All entries are calculated values: the band gap, electron affinity and ionisation energy of 14 films with (110) faces, computed with LDA using PySCF. All values refer to crystal structures that had been relaxed with PBEsol in an earlier step.

```
crystal,crystal structure,film,band gap (eV),electron affinity (eV),ionisation energy (eV)
AgGaS2(110),I-42d,4.0 Å,2.42,3.995,6.410
CdSe(110),zinc blende,10.8 Å,1.14,4.610,5.751
Hg2SeS(110),–,"9 Å, S at the surface",0.56,5.071,5.636
CsCl(110),CsCl type,11.5 Å,4.32,1.201,5.518
Cd2SeS(110),–,"8 Å, S at the surface",0.27,5.209,5.479
GaP(110),zinc blende,11.5 Å,0.98,4.448,5.428
HgSe(110),–,"9 Å, Se at the surface",0.55,4.827,5.378
CsI(110),rock salt,8.1 Å,3.12,2.036,5.160
In3As2P(110),C222_1,17.1 Å,0.76,4.197,4.956
InAs(110),zinc blende,10.7 Å,0.57,4.377,4.949
Hg2TeSe(110),–,"9 Å, Te at the surface",0.49,4.424,4.910
SnSe(110),rock salt,8.4 Å,0.62,4.167,4.783
PbTe(110),rock salt,11.4 Å,0.18,4.545,4.729
Pb2TeS(110),P4/mmm,6.3 Å,0.74,3.807,4.545
```

The largest electron affinity in the table belongs to Cd2SeS(110) (5.209 eV), the smallest electron affinity to CsCl(110) (1.201 eV). A larger electron affinity is, for most entries, accompanied by a smaller band gap. The trend does not hold for CdSe(110) and InAs(110). Although the electron affinity of CdSe(110), 4.610 eV, is larger than that of InAs(110), 4.377 eV, the band gap of CdSe(110) (1.14 eV) is larger than that of InAs(110) (0.57 eV). Separating the 6 crystals that contain selenium from the others gives mean electron affinities of 4.718 eV and 3.576 eV, respectively.